Below you'll find the density and mean nearest-neighbour distance of 11 crystals that contain niobium. Everything was calculated in the unnamed plane-wave code at the PBEsol level. The mean atomic mass follows directly from the chemical formula, so no calculation was needed for it.

```
crystal     structure  mean atomic mass (u)  density (g/cm³)  mean nearest-neighbour distance (Å)
NbO2             C2/m                 41.63              5.2                                 1.93
LaScTaNbO8         Cm                 48.81              6.1                                 1.97
Li4NbAu3O8       C2/m                 52.47              7.6                                 2.04
Nb2Cr2CN         P4mm                 52.64              7.9                                 2.04
TiTa2NbN4        P3m1                 69.84             11.4                                 2.17
Ta3Nb4VC8          Cm                 66.34              9.9                                 2.20
ZrNbPb2O6      P4/mmm                 69.45              8.4                                 2.20
Ta5NbC6         P-3m1                 89.14             13.5                                 2.22
TiNb2VS8           Cm                 45.09              3.6                                 2.31
ZrTaNbSi6          P2                 59.29              6.6                                 2.59
TaNbAl2        I4/mmm                 81.95              8.3                                 2.81
```

The highest density in the table belongs to Ta5NbC6, at 13.5 g/cm³, and the lowest to TiNb2VS8, at 3.6 g/cm³. There's a general trend here: the higher the mean atomic mass, the higher the density, more or less. It doesn't hold for TaNbAl2 compared with Ta3Nb4VC8. Its mean atomic mass is higher (81.95 u against 66.34 u), yet its density, at 8.3 g/cm³, is lower than that of Ta3Nb4VC8, at 9.9 g/cm³. Why is TaNbAl2 less dense than Ta3Nb4VC8 when its atoms are heavier? Each atom in TaNbAl2 occupies 16.390 Å³, compared with 11.072 Å³ in Ta3Nb4VC8, and that extra room outweighs the extra mass. The 3 crystals that contain carbon have a mean density of 10.4 g/cm³, the rest 7.2 g/cm³.